## Films with (110) faces compared by ionisation energy and electron affinity

We calculated the ionisation energy and electron affinity of 10 films with (110) faces with PBEsol, running the calculations in GPAW 26.7.0. The table gathers the results. The geometry of each crystal comes from an earlier relaxation with PBE, a separate method.

```
crystal,crystal structure,film,ionisation energy (eV),electron affinity (eV)
NbNO(110),I4_1md,4.2 Å,5.6,4.566
Li2BrCl(110),P4/mmm,16.0 Å,6.7,1.403
LiCuO(110),I4/mmm,12.0 Å,4.0,2.393
LiSi2N3(110),Cmc2_1,13.8 Å,5.6,1.868
GaAs(110),zinc blende,16.3 Å,4.9,4.120
SiS2(110),I-42d,14.0 Å,6.4,3.991
LiNO2(110),Imm2,13.9 Å,6.0,3.992
GaSb(110),zinc blende,4.4 Å,4.7,3.747
MgSe(110),rock salt,3.9 Å,5.5,3.798
GaN(110),zinc blende,9.6 Å,5.9,4.347
```

- Scanning the electron affinity column, you will find the largest value for NbNO(110), at 4.566 eV, and the smallest for Li2BrCl(110), at 1.403 eV.
- Plotting ionisation energy against electron affinity for these crystals would give no clear trend.
- Averaged over the 4 crystals that contain lithium, the electron affinity is 2.414 eV, compared with 4.095 eV for the remaining crystals.